Listed below are 18 copper interstitials with their defect formation energy and maximum gap near the Fermi level, all calculated with PBEsol using VASP 6.6.1.

| crystal | crystal structure | defect | defect formation energy (eV) | max. gap near the Fermi level (eV) |
|---|---|---|---|---|
| HfC | zinc blende | Cu interstitial, cell of 33 atoms | -0.954 | 0.3 |
| AgBr | rock salt | Cu interstitial, cell of 33 atoms | 1.541 | 0.3 |
| In2S3 | R-3c | Cu interstitial, cell of 31 atoms | 1.087 | 0.4 |
| GaInO3 | Cm | Cu interstitial, cell of 31 atoms | 2.333 | 0.4 |
| SnS2 | Fd-3m | Cu interstitial, cell of 25 atoms | -0.351 | 0.6 |
| Ga2AsP | Cm | Cu interstitial, −0.75% biaxial strain in the (11-20) plane, cell of 37 atoms | 1.907 | 0.7 |
| ScNbPb2O6 | Amm2 | Cu interstitial, cell of 31 atoms | 2.819 | 0.9 |
| SiSnC2 | P6_3mc | Cu interstitial, cell of 33 atoms | 3.980 | 1.2 |
| Al2In3P5 | Imm2 | Cu interstitial, cell of 31 atoms | 1.751 | 1.2 |
| AgReO4 | I4_1/a | Cu interstitial, cell of 25 atoms | 1.760 | 1.3 |
| Al4Ga3P7 | R3m | Cu interstitial, cell of 43 atoms | 1.697 | 1.3 |
| AlCuS2 | I-42d | Cu interstitial, cell of 33 atoms | 2.793 | 1.3 |
| YSc2In2N5 | R-3m | Cu interstitial, cell of 31 atoms | 4.430 | 1.3 |
| MnH4Cl2O2 | C2/m | Cu interstitial, cell of 37 atoms | 2.803 | 1.4 |
| SiO2 | C222_1 | Cu interstitial, cell of 37 atoms | 3.854 | 1.5 |
| Li2ZrF6 | P-31m | Cu interstitial, cell of 28 atoms | 4.943 | 1.7 |
| NaYS2 | R-3m | Cu interstitial, cell of 29 atoms | 1.845 | 1.8 |
| Zr3HfO8 | P-42m | Cu interstitial, cell of 25 atoms | 5.358 | 2.8 |

Crystals with a larger maximum gap near the Fermi level tend to have a higher defect formation energy. The Cu interstitial in NaYS2 and the Cu interstitial in SiSnC2 are one exception to this tendency: the Cu interstitial in NaYS2 has the larger maximum gap near the Fermi level (1.8 eV against 1.2 eV), yet its defect formation energy is lower (1.845 eV against 3.980 eV). All defects are neutral. Their energies refer to atoms exchanged with the pure elements.